## Computed volume per atom and formation energy for crystals of the CsCl type

The volume per atom and formation energy reported here for 6 crystals of the CsCl type are calculated values. I obtained them with PW91, as implemented in GPAW 26.7.0, and list them in the table. The mean atomic mass follows from the formula and does not depend on the calculations.

```
crystal  volume per atom (Å³)  formation energy (eV/atom)  mean atomic mass (u)
CsI                    50.481                       -1.68                   130
RbI                    44.915                       -1.61                   106
KI                     40.628                       -1.57                    83
RuSi                   12.745                       -0.56                    65
TiZn                   15.480                       -0.19                    57
SiPb                   24.125                        0.59                   118
```

I observe a general tendency for the mean atomic mass to be higher in crystals whose volume per atom is larger, with some exceptions. An exception is RbI: its volume per atom of 44.915 Å³ is larger than that of SiPb (24.125 Å³), but its mean atomic mass is lower, 106 u compared with 118 u. The volume per atom increases steadily along the series KI 40.628 Å³, RbI 44.915 Å³, CsI 50.481 Å³, in which a single element moves down its group.